## Shear modulus, transverse speed of sound and mean nearest-neighbour distance of crystals that contain indium

The values in the following table, the shear modulus, transverse speed of sound and mean nearest-neighbour distance of 7 crystals that contain indium, were obtained from PBEsol calculations in Quantum ESPRESSO 7.5.

| crystal | shear modulus (GPa) | transverse speed of sound (km/s) | mean nearest-neighbour distance (Å) |
|---|---|---|---|
| AlInF6 (R-3) | 34.2 | 2.884 | 1.847 |
| GaInCu2O4 (R-3m) | 44.5 | 2.636 | 1.896 |
| AlIn2N3 (I-4m2) | 68.2 | 3.348 | 2.035 |
| GaIn3As4 (P-43m) | 28.3 | 2.263 | 2.539 |
| LiInSi (half-Heusler) | 43.9 | 3.237 | 2.682 |
| In2Te3 (Imm2) | 13.7 | 1.533 | 2.776 |
| CsInS2 (R-3m) | 22.1 | 2.111 | 2.845 |

Of the crystals in the table, AlIn2N3 has the highest transverse speed of sound, at 3.348 km/s, while In2Te3 has the lowest, at 1.533 km/s. Crystals with a higher shear modulus tend to have a higher transverse speed of sound as well. One exception is GaInCu2O4, which has a higher shear modulus than AlInF6 (44.5 GPa against 34.2 GPa) but a lower transverse speed of sound (2.636 km/s against 2.884 km/s).